Below are formation energies for 10 crystals of space group P-4m2 that contain selenium. These are calculated values, obtained with PBE in CP2K. The mean atomic mass is not a calculated result. It follows from the formula.

| crystal | mean atomic mass (u) | formation energy (eV/atom) |
|---|---|---|
| HfSiSe4 | 87.08 | −0.485 |
| HfNbSe4 | 97.88 | −0.708 |
| Cd2SeS | 83.96 | −0.675 |
| ZrHf3Se8 | 104.87 | −1.076 |
| LuTaSe4 | 111.97 | −0.849 |
| ZrHf2NbSe8 | 97.74 | −0.885 |
| Zn4TeSeS2 | 66.53 | −0.654 |
| Zr2HfTiSe8 | 86.71 | −1.007 |
| ZnCdSe2 | 83.93 | −0.667 |
| CdPbSe2 | 119.39 | −0.466 |

In this table the formation energy and the mean atomic mass show no clear relation. CdPbSe2 has the highest formation energy in the table, at −0.466 eV/atom. ZrHf3Se8 has the lowest, at −1.076 eV/atom.